# A comparison of mean nearest-neighbour distance, Young's modulus and longitudinal speed of sound across crystals of space group R-3m

The table below collects the mean nearest-neighbour distance, Young's modulus and longitudinal speed of sound of 13 crystals of space group R-3m, all of which were calculated with MACE-MPA-0 in MACE.

| crystal | mean nearest-neighbour distance (Å) | Young's modulus (GPa) | longitudinal speed of sound (km/s) |
|---|---|---|---|
| Mg2ScAl3O8 | 1.959 | 225.9 | 9.1 |
| Co4NiSi10 | 2.313 | 183.8 | 7.6 |
| Zn2AlGa3O8 | 1.972 | 200.7 | 7.0 |
| FeNiSi4 | 2.325 | 116.1 | 6.6 |
| ZrVH4 | 1.896 | 127.3 | 6.4 |
| Nb3Al | 2.809 | 150.8 | 5.9 |
| BaMgC2O6 | 1.545 | 83.7 | 5.5 |
| Hf5B4N | 2.386 | 247.4 | 5.2 |
| NiRuGe4 | 2.503 | 73.7 | 4.6 |
| Co2Au3 | 2.700 | 110.1 | 3.7 |
| Lu2BiP | 2.848 | 96.7 | 3.5 |
| GeSb2Te2Se2 | 2.881 | 31.4 | 3.1 |
| Pb5Te4Se | 3.237 | 53.1 | 2.9 |

- The longitudinal speed of sound and the mean nearest-neighbour distance tend to run in opposite directions here: a higher longitudinal speed of sound usually goes together with a smaller mean nearest-neighbour distance.
- The comparison between Co4NiSi10 and BaMgC2O6 does not fit this picture. The longitudinal speed of sound of Co4NiSi10 is 7.6 km/s, higher than the 5.5 km/s of BaMgC2O6, but the mean nearest-neighbour distance of Co4NiSi10 is larger, at 2.313 Å compared with 1.545 Å.
- Another case runs against the trend. Although the longitudinal speed of sound of Zn2AlGa3O8 is higher than that of ZrVH4 (7.0 km/s versus 6.4 km/s), the mean nearest-neighbour distance of Zn2AlGa3O8 is larger, at 1.972 Å compared with 1.896 Å.
- The largest mean nearest-neighbour distance in the table is found for Pb5Te4Se, namely 3.237 Å, and the smallest for BaMgC2O6, namely 1.545 Å.